Using PBE as implemented in VASP, the formation energy, volume per atom and density were calculated for 8 crystals of space group Pm. The results are shown below.

| crystal | formation energy (eV/atom) | volume per atom (Å³) | density (g/cm³) |
|---|---|---|---|
| CoNi3Pt4Si8 | -0.588 | 13.72 | 9.4 |
| HfMoS5 | -0.573 | 24.23 | 4.3 |
| Mg3CdCo2Te6 | -0.369 | 31.81 | 4.6 |
| Ta5NbS4O4 | -1.358 | 16.92 | 8.3 |
| TiCo3Ir3Mo | -0.359 | 13.16 | 14.2 |
| TiNiW2Ge8 | -0.043 | 16.33 | 8.9 |
| Zr3CoRuWSi3 | -0.786 | 15.93 | 8.1 |
| Ni6Pt2Si7Ge | -0.511 | 13.23 | 7.9 |

The highest density in the table is that of TiCo3Ir3Mo, at 14.2 g/cm³. At the other end stands HfMoS5, with 4.3 g/cm³. Crystals with a higher density mostly have a smaller volume per atom. Not every pair follows this. Although TiNiW2Ge8 has a higher density than Ni6Pt2Si7Ge (8.9 g/cm³ against 7.9 g/cm³), its volume per atom is larger (16.33 Å³ against 13.23 Å³). Comparing TiNiW2Ge8 with Ni6Pt2Si7Ge, we find that TiNiW2Ge8 has the larger volume per atom but also the heavier atoms on average (88 u against 63 u). The heavier atoms explain why TiNiW2Ge8 is denser. Keep in mind that these calculations cannot show whether every crystal listed can actually be made, and some are known only on paper.